## Films with (100) faces: band gap and ionisation energy

Calculated values of band gap and ionisation energy are given below for 9 films with (100) faces. All were obtained with HSE06@PBE using GPAW 26.7.0. The geometries used here had been relaxed with PBE.

```
crystal          crystal structure              film  band gap (eV)  ionisation energy (eV)
LiBeAs(100)                 P4/nmm            11.3 Å           1.84                    4.52
Si2Ge(100)                    C2/m  17.7 Å, H-capped           1.37                    4.85
AlGa2Sb2As(100)               Imm2             4.3 Å           1.37                    5.26
Ge4Se5S3(100)                   C2            10.2 Å           2.15                    6.24
In2SeS(100)                 Pmn2_1             8.2 Å           2.05                    6.28
LaClO(100)                  P4/nmm             6.2 Å           5.61                    6.54
MgZnO2(100)                 Pmn2_1             9.9 Å           3.78                    7.26
AlGaO3(100)                   C2/m             5.2 Å           3.96                    8.05
CdSO4(100)                  Pmn2_1            16.4 Å           4.63                    9.00
```

Crystals with a larger band gap tend to have a higher ionisation energy as well. This tendency is not followed by LaClO(100) and AlGaO3(100). Although LaClO(100) has the larger band gap (5.61 eV against 3.96 eV), its ionisation energy is lower (6.54 eV against 8.05 eV). For the 4 crystals that contain oxygen, the band gap averages 4.50 eV, whereas the remaining crystals average 1.76 eV.